### Computed densities of states near the Fermi level for crystals that contain oxygen

I computed the densities of states near the Fermi level for 10 crystals that contain oxygen with AM05, using VASP 6.6.1, and collect the results in the following table. The geometries come from a prior relaxation with PBEsol. I obtained the mean atomic mass from the formula of each crystal, not from the calculations.

| crystal | structure | DOS within 0.2 eV of the Fermi level (states/eV per atom) | mean atomic mass (u) |
|---|---|---|---|
| Sr2NbSnO6 | P4/mmm | 0.42 | 48.3 |
| SrZnOsO4 | I4mm | 0.43 | 58.2 |
| BaNbO3 | cubic perovskite | 0.24 | 55.6 |
| CuPb2O3 | Immm | 0.14 | 87.7 |
| Ba2CuO3 | Immm | 0.12 | 64.4 |
| NaTiO2 | R-3m | 0.48 | 25.7 |
| SrHfTi2O6 | P4/mmm | 0.45 | 45.8 |
| Ba2NbFeO6 | P4/mmm | 0.26 | 51.9 |
| NbVO4 | I-4m2 | 0.58 | 34.6 |
| V2O5 | I4/mmm | 0.30 | 26.0 |

The mean atomic mass and the density of states near the Fermi level tend to move in opposite directions: where the mean atomic mass is higher, the density of states near the Fermi level is mostly lower. The tendency does not hold for SrZnOsO4 and Ba2NbFeO6: although the mean atomic mass of SrZnOsO4 (58.2 u) is higher than that of Ba2NbFeO6 (51.9 u), the density of states near the Fermi level of SrZnOsO4 (0.43 states/eV per atom) is higher than that of Ba2NbFeO6 (0.26 states/eV per atom). Among these crystals, the density of states near the Fermi level of NbVO4 is highest, at 0.58 states/eV per atom, while that of Ba2CuO3 is lowest, at 0.12 states/eV per atom.